Change in volume per atom and distance to the site's neighbours for a set of point defects in crystals that contain carbon

Each of the 8 point defects in crystals that contain carbon below was calculated with PBEsol in the unnamed plane-wave code, and the table gives the resulting change in volume per atom and distance to the site's neighbours.

| crystal | crystal structure | defect | change in volume (%) | mean distance to neighbours (Å) |
|---|---|---|---|---|
| Cr23C6 | Fm-3m | V-doped, cell of 29 atoms | 0.4 | 2.538 |
| K2PtC2 | P-3m1 | N-doped, cell of 30 atoms | 0.2 | 1.217 |
| VGaC2 | Cm | 20% W | 1.6 | 1.975 |
| SiC | P6_3mc | 16.7% Mo | 3.6 | 2.030 |
| GeC | P3m1 | B-doped, cell of 40 atoms | 0.8 | 2.007 |
| WSiC2 | P3m1 | 11.1% Fe | -1.1 | 1.964 |
| TiAl2W3C2 | P-3m1 | 25% O | -1.3 | 2.189 |
| V2W2MoC3N2 | Cm | 11.1% S | 2.8 | 2.259 |

Of the crystals in the table, SiC with 16.7% Mo has the largest change in volume per atom, 3.6 %, and TiAl2W3C2 with 25% O the smallest, -1.3 %. Sorted by change in volume per atom, the crystals show no clear pattern in their distances to the site's neighbours.